With r2SCAN in GPAW, the net spin moments per atom were calculated for 12 crystals that contain tellurium. The results are listed in the table. The column of mean atomic mass comes from the formula, not from the calculations.

\begin{tabular}{lrr}
\hline
crystal & net moment per atom (μB) & mean atomic mass (u) \\
\hline
Mn3ZnTe4 (P-43m) & 1.9 & 92.57 \\
Mn3TeO6 (R-3) & 1.5 & 38.84 \\
FeTe (NiAs type) & 1.4 & 91.72 \\
Mn2Cd2Te3Se (P3m1) & 1.2 & 99.56 \\
MnCdTe2 (P-3m1) & 1.2 & 105.64 \\
FePdTe2 (P-3m1) & 0.7 & 104.37 \\
MnCu2GeTe4 (I-42m) & 0.6 & 95.63 \\
MnGeSb2TeSe4 (Cm) & 0.6 & 90.51 \\
LaCrTeO6 (P312) & 0.3 & 46.06 \\
Sr2CuTeO6 (I4/m) & 0.1 & 46.24 \\
MnCdTe2 (Cm) & 0.0 & 105.64 \\
MnGaTe2I (P2/m) & 0.0 & 101.35 \\
\hline
\end{tabular}

Nearly equal mean atomic mass does not mean equal net spin moment per atom here. Mn2Cd2Te3Se has 99.56 u and 1.2 μB. MnGaTe2I has 101.35 u and 0.0 μB. No clear tendency links the mean atomic mass to the net spin moment per atom in these data.